Results for the effective electron mass and band gap of crystals that contain antimony

We calculated the effective electron mass and band gap of 6 crystals that contain antimony with AM05, using VASP 6.6.1, and collected the results in the table below. Structural relaxation had been performed beforehand with r2SCAN. Unlike the other columns, the mean atomic mass was derived from the formula rather than calculated.

| crystal | structure | mean atomic mass (u) | electron mass (mₑ) | band gap (eV) |
|---|---|---|---|---|
| NaLi2Lu3Rh3Sb3 | Imm2 | 103.0 | 0.57 | 0.39 |
| Na4Mg4Sb3P | Cm | 48.8 | 0.11 | 0.50 |
| K3SbS4 | I-43m | 45.9 | 0.55 | 2.26 |
| Na2Mg2SbP | Cm | 41.2 | 0.11 | 0.41 |
| ScAlSb2O6 | R3m | 41.1 | 0.53 | 3.27 |
| Li3SbS4 | I-43m | 33.9 | 1.04 | 1.89 |

Averaged over the 3 crystals that contain sodium, the effective electron mass was 0.26 mₑ. The remaining crystals averaged 0.71 mₑ. The values gave no indication of a clear link between the effective electron mass and the mean atomic mass.

Band gaps calculated with AM05 are usually smaller than measured ones.